Computed density and volume per atom for crystals of two elements

Below are the density and volume per atom of 11 crystals of two elements, obtained from PBE calculations in VASP 6.6.1.

\begin{tabular}{lrrr}
\hline
crystal & structure & density (g/cm³) & volume per atom (Å³) \\
\hline
AlAs4 & P-4m2 & 4.43 & 24.50 \\
MgRe & P3m1 & 8.22 & 21.27 \\
Sr2Ca & P6/mmm & 2.36 & 50.52 \\
LiCl & CsCl type & 2.02 & 17.39 \\
SnS4 & I-43m & 3.34 & 24.54 \\
Cs2Br3 & R-3c & 2.85 & 58.90 \\
BiS4 & P4/mmm & 3.40 & 32.93 \\
SrSi & CsCl type & 3.48 & 27.63 \\
B6N & P6/mmm & 2.60 & 7.21 \\
Si2Br3 & P-3m1 & 2.81 & 34.95 \\
NbTe & P6/mmm & 7.71 & 23.75 \\
\hline
\end{tabular}

Between the density and the volume per atom of these crystals there is no clear connection. Density equals the mean atomic mass divided by the volume per atom. With mass in u and volume in Å³, multiplying by 1.6605 gives the density in g/cm³. MgRe has the highest density in the table, at 8.22 g/cm³, and LiCl the lowest, at 2.02 g/cm³. The density is 2.85 g/cm³ for Cs2Br3 and 2.81 g/cm³ for Si2Br3, nearly equal, whereas the volume per atom is clearly different at 58.90 Å³ and 34.95 Å³ respectively.